Lattice parameters a of crystals of space group P-3m1 that contain tellurium

For 16 crystals of space group P-3m1 that contain tellurium, we calculate the lattice parameters a with LDA, running the calculations in VASP, and collect the results in the table below. One column, the mean atomic mass, stands apart: the formula determines it, not the calculations.

| crystal | a (Å) | mean atomic mass (u) |
|---|---|---|
| Bi2SbTe3 | 4.716 | 153.8 |
| Bi2Te | 4.438 | 181.9 |
| GeBi4Te7 | 4.326 | 150.1 |
| Sb2Te | 4.290 | 123.7 |
| GeSn2Te3 | 4.288 | 115.5 |
| GeBi2Sb2Te7 | 4.279 | 135.6 |
| GeSb4Te7 | 4.243 | 121.1 |
| Au2Ge2Te5 | 4.123 | 130.8 |
| In2TeSe | 4.122 | 109.1 |
| Ge3Te2Se | 4.073 | 92.0 |
| Al2Ge2Te5 | 4.037 | 93.0 |
| Ga2TeSe | 3.878 | 86.5 |
| Al2TeSe | 3.876 | 65.1 |
| Ti3TaTe8 | 3.660 | 112.1 |
| WTeSe | 3.368 | 130.1 |
| Nb2Te | 3.276 | 104.5 |

The largest lattice parameter a belongs to Bi2SbTe3 (4.716 Å) and the smallest to Nb2Te (3.276 Å). Crystals with a larger lattice parameter a mostly have a higher mean atomic mass as well. With a lattice parameter a of 4.122 Å, In2TeSe outranks WTeSe at 3.368 Å. Its mean atomic mass, however, comes out lower: 109.1 u for In2TeSe against 130.1 u for WTeSe. Compare Ge3Te2Se with Ti3TaTe8 and the rule fails again. The lattice parameter a is larger for Ge3Te2Se, 4.073 Å rather than 3.660 Å. The mean atomic mass, however, is lower for Ge3Te2Se: 92.0 u, where Ti3TaTe8 has 112.1 u. On average, the lattice parameter a comes to 4.440 Å for the 4 crystals that contain bismuth and to 3.936 Å for the rest.